## Crystals that contain zirconium, with calculated band gaps

Using CP2K and optB88-vdW, the band gaps were calculated for 9 crystals that contain zirconium. The results are tabulated below. Structural relaxation was carried out beforehand with r2SCAN+D3(BJ), and the resulting structures were used without further change. The mean atomic mass requires no calculation beyond the chemical formula of each crystal.

| crystal | structure | band gap (eV) | mean atomic mass (u) |
|---|---|---|---|
| ZrSe3 | P2_1/m | 0.359 | 82 |
| ZrSnS4 | P2/m | 0.000 | 56 |
| ZrTe2 | R-3m | 0.000 | 115 |
| ZrPtS4 | P2/m | 0.718 | 69 |
| ZrS2 | R-3m | 0.956 | 52 |
| ZrSe2 | R-3m | 0.411 | 83 |
| ZrO2 | R-3m | 4.043 | 41 |
| Zr2TeSe3 | P3m1 | 0.000 | 91 |
| ZrWSe2S2 | Pm | 0.000 | 83 |

In general, the mean atomic mass falls as the band gap rises, though not in every case. A case that does not fit is the comparison of ZrSe2 (band gap 0.411 eV, mean atomic mass 83 u) with ZrSnS4 (band gap 0.000 eV, mean atomic mass 56 u), where the larger band gap is accompanied by a higher mean atomic mass. Replacing one element by the next one down its group lowers the band gap at each step: ZrO2 4.043 eV, ZrS2 0.956 eV, ZrSe2 0.411 eV, ZrTe2 0.000 eV.